Computed density of states near the Fermi level and work function of films with (110) faces

The table below lists the density of states near the Fermi level and work function of 6 films with (110) faces, calculated with PBEsol in ABINIT 10.8.3. For the structure relaxation, PBE was used, which is not the method behind the values shown here.

```
crystal	crystal structure	film	DOS within 0.2 eV of the Fermi level (states/eV per atom)	work function (eV)
Li(110)	–	7 Å, Li at the surface	0.53	3.37
Ca2Li(110)	–	7 Å, Ca at the surface	1.55	3.57
TiVSi4(110)	F222	4.1 Å	0.75	4.05
LiAg2(110)	–	7 Å, Ag at the surface	0.34	4.14
TaMo(110)	–	9 Å, Mo at the surface	0.96	4.47
Ta(110)	–	9 Å, Ta at the surface	1.32	4.89
```

With 1.55 states/eV per atom, the density of states near the Fermi level of Ca2Li(110) is the highest in this table. The density of states near the Fermi level of LiAg2(110), 0.34 states/eV per atom, is the lowest. No clear connection between the work function and the density of states near the Fermi level can be seen in this table.